Each of the 9 crystals of space group Fm-3m in the table was calculated with SevenNet-l3i5 using SevenNet 0.13.0, and the columns give their Poisson's ratio, Debye temperature and volume per atom.

| crystal | Poisson's ratio | elastic Debye temperature (K) | volume per atom (Å³) |
|---|---|---|---|
| Ca2MgTeO6 | 0.242 | 608.05 | 12.263 |
| KLaTi2O6 | 0.263 | 629.65 | 12.158 |
| Ca2TiMnO6 | 0.275 | 692.09 | 11.275 |
| Ba2TaRuO6 | 0.308 | 425.84 | 13.845 |
| BaSrNb2O6 | 0.309 | 485.44 | 14.033 |
| MnFePt6 | 0.334 | 307.08 | 15.076 |
| Ba2ZnWO6 | 0.338 | 340.93 | 14.073 |
| HfZnF6 | 0.346 | 339.15 | 16.667 |
| La2TiZnO6 | 0.357 | 415.45 | 12.443 |

The volume per atom and the Debye temperature run roughly against each other: a larger volume per atom usually comes with a lower Debye temperature. BaSrNb2O6 and La2TiZnO6 show that the rule can fail. The volume per atom is larger for BaSrNb2O6 (14.033 Å³) than for La2TiZnO6 (12.443 Å³), whereas the Debye temperature is higher for BaSrNb2O6 (485.44 K) than for La2TiZnO6 (415.45 K). Averaged over the 3 crystals that contain titanium, the volume per atom is 11.959 Å³. For the remaining crystals the mean is 14.326 Å³. Of the crystals listed, HfZnF6 has the largest volume per atom, 16.667 Å³, and Ca2TiMnO6 the smallest, 11.275 Å³.